# Point defects in crystals that contain lithium: change in volume per atom and distance to the site's neighbours

I calculated the change in volume per atom and distance to the site's neighbours of 14 point defects in crystals that contain lithium with PBE, using GPAW, and the values are collected in the table below.

```json
[
  {"crystal": "LiGaTe2", "crystal structure": "R3m", "defect": "25% Hg", "change in volume (%)": 4.21, "mean distance to neighbours (Å)": 2.88},
  {"crystal": "Li5CuCl6", "crystal structure": "P3m1", "defect": "Cd-doped, cell of 36 atoms", "change in volume (%)": 3.19, "mean distance to neighbours (Å)": 2.81},
  {"crystal": "Na2LiGaAs2", "crystal structure": "Cmce", "defect": "Sn-doped, cell of 24 atoms", "change in volume (%)": 2.87, "mean distance to neighbours (Å)": 2.81},
  {"crystal": "BaLiBi", "crystal structure": "P-62m", "defect": "11.1% Cd", "change in volume (%)": 0.61, "mean distance to neighbours (Å)": 3.64},
  {"crystal": "RbLi2H3", "crystal structure": "P-3m1", "defect": "12.5% Mg", "change in volume (%)": 0.46, "mean distance to neighbours (Å)": 2.08},
  {"crystal": "Li4BrCl3", "crystal structure": "Cmmm", "defect": "S-doped, cell of 32 atoms", "change in volume (%)": 0.29, "mean distance to neighbours (Å)": 2.57},
  {"crystal": "Li2FeTe2", "crystal structure": "P-4m2", "defect": "25% W", "change in volume (%)": 0.18, "mean distance to neighbours (Å)": 2.71},
  {"crystal": "Li9Al4", "crystal structure": "C2/m", "defect": "Zn-doped, cell of 26 atoms", "change in volume (%)": -0.59, "mean distance to neighbours (Å)": 2.94},
  {"crystal": "Li3P", "crystal structure": "P6_3/mmc", "defect": "S-doped, cell of 24 atoms", "change in volume (%)": -0.62, "mean distance to neighbours (Å)": 2.69},
  {"crystal": "Li3BrCl2", "crystal structure": "P3m1", "defect": "25% Se", "change in volume (%)": -0.77, "mean distance to neighbours (Å)": 2.64},
  {"crystal": "Li", "crystal structure": "bcc", "defect": "Hf-doped, cell of 54 atoms", "change in volume (%)": -0.97, "mean distance to neighbours (Å)": 3.04},
  {"crystal": "CaLiCu4", "crystal structure": "Cmmm", "defect": "25% Zr, +0.5% biaxial strain in the (100) plane", "change in volume (%)": -1.15, "mean distance to neighbours (Å)": 3.15},
  {"crystal": "Li3Ag5", "crystal structure": "P3m1", "defect": "20% Zn", "change in volume (%)": -1.87, "mean distance to neighbours (Å)": 2.86},
  {"crystal": "Li4PbSe2I2", "crystal structure": "P4/mmm", "defect": "12.5% S", "change in volume (%)": -4.19, "mean distance to neighbours (Å)": 2.60}
]
```

There is no pattern I can make out linking distance to the site's neighbours to change in volume per atom for these crystals. BaLiBi with 11.1% Cd comes out on top in distance to the site's neighbours at 3.64 Å, while RbLi2H3 with 12.5% Mg sits at the bottom with 2.08 Å. Take S-doped Li4BrCl3 and Li4PbSe2I2 with 12.5% S: the distance to the site's neighbours hardly differs (2.57 Å against 2.60 Å), while the change in volume per atom goes from 0.29 % to −4.19 %.